Results for crystals of space group P3m1 that contain selenium: minimum optical phonon frequency, maximum zone-centre phonon frequency without LO shift and lattice parameter a

For 12 crystals of space group P3m1 that contain selenium, minimum optical phonon frequency, maximum zone-centre phonon frequency without LO shift and lattice parameter a were calculated with PBEsol using GPAW 26.7.0. The results are given below.

<table>
<tr><th>crystal</th><th>min. optical phonon at Γ (cm⁻¹)</th><th>max. phonon at Γ, no LO shift (cm⁻¹)</th><th>a (Å)</th></tr>
<tr><td>GaAgTeSe</td><td>71</td><td>172</td><td>3.839</td></tr>
<tr><td>Hg4TeSe3</td><td>17</td><td>173</td><td>4.413</td></tr>
<tr><td>MnHgTeSe</td><td>27</td><td>190</td><td>4.367</td></tr>
<tr><td>InAgSe2</td><td>26</td><td>213</td><td>4.284</td></tr>
<tr><td>ZnCdHgSe3</td><td>23</td><td>216</td><td>4.196</td></tr>
<tr><td>ZnPb2SeS2</td><td>41</td><td>240</td><td>3.996</td></tr>
<tr><td>MgHgSe2</td><td>32</td><td>270</td><td>4.292</td></tr>
<tr><td>MgZnSe2</td><td>51</td><td>292</td><td>4.085</td></tr>
<tr><td>MgZnCdSe3</td><td>38</td><td>299</td><td>4.155</td></tr>
<tr><td>Zn6TeSe3S2</td><td>31</td><td>325</td><td>3.961</td></tr>
<tr><td>ZnSnSeS</td><td>38</td><td>328</td><td>3.855</td></tr>
<tr><td>Zn4SeS3</td><td>48</td><td>336</td><td>3.831</td></tr>
</table>

Crystals with a larger lattice parameter a mostly have a lower minimum optical phonon frequency. Compare MgZnSe2 (lattice parameter a 4.085 Å, minimum optical phonon frequency 51 cm⁻¹) with ZnSnSeS (lattice parameter a 3.855 Å, minimum optical phonon frequency 38 cm⁻¹). Here the crystal with the larger lattice parameter a has the higher minimum optical phonon frequency. GaAgTeSe and ZnSnSeS have nearly the same lattice parameter a (3.839 Å and 3.855 Å) but clearly different minimum optical phonon frequencies (71 cm⁻¹ and 38 cm⁻¹). Of all entries, Hg4TeSe3 has the largest lattice parameter a, 4.413 Å, and Zn4SeS3 the smallest, 3.831 Å. The 4 crystals that contain mercury have a mean lattice parameter a of 4.317 Å. The others have a mean of 4.001 Å.